The table gives calculated density of states near the Fermi level and maximum atomic spin moment for 6 point defects in crystals that contain palladium. The calculations were done in the unnamed plane-wave code at the r2SCAN level.

```
crystal     crystal structure                                      defect  DOS within 0.4 eV of the Fermi level (states/eV per atom)  max. spin moment of an atom (μB)
Fe3Co5Pd2                P3m1                                    16.7% Al                                                      0.889                             3.045
MnPd2                    Pnma  Pd vacancy (site 1 of 2), cell of 23 atoms                                                      0.339                             4.209
MnPd                CsCl type                  Ni-doped, cell of 32 atoms                                                      0.480                             4.271
Pd                        fcc                                    12.5% Re                                                      1.167                             1.261
LiMnPd2               Heusler                  Sn-doped, cell of 32 atoms                                                      0.288                             4.134
FeNi4Pd2Pt               P4mm                Pd vacancy, cell of 31 atoms                                                      0.927                             3.285
```

Pd with 12.5% Re comes out with the highest density of states near the Fermi level in the table, 1.167 states/eV per atom, while Sn-doped LiMnPd2 has the lowest, 0.288 states/eV per atom. Most of the time, the crystals whose maximum atomic spin moment is larger are the ones whose density of states near the Fermi level is lower. Ni-doped MnPd and Sn-doped LiMnPd2 depart from this pattern. The maximum atomic spin moment is larger for Ni-doped MnPd (4.271 μB) than for Sn-doped LiMnPd2 (4.134 μB), yet the density of states near the Fermi level of Ni-doped MnPd, at 0.480 states/eV per atom, is higher than the 0.288 states/eV per atom found for Sn-doped LiMnPd2. We split the table into the 3 crystals that contain manganese and the others. The mean density of states near the Fermi level is 0.369 states/eV per atom for the first group and 0.994 states/eV per atom for the second.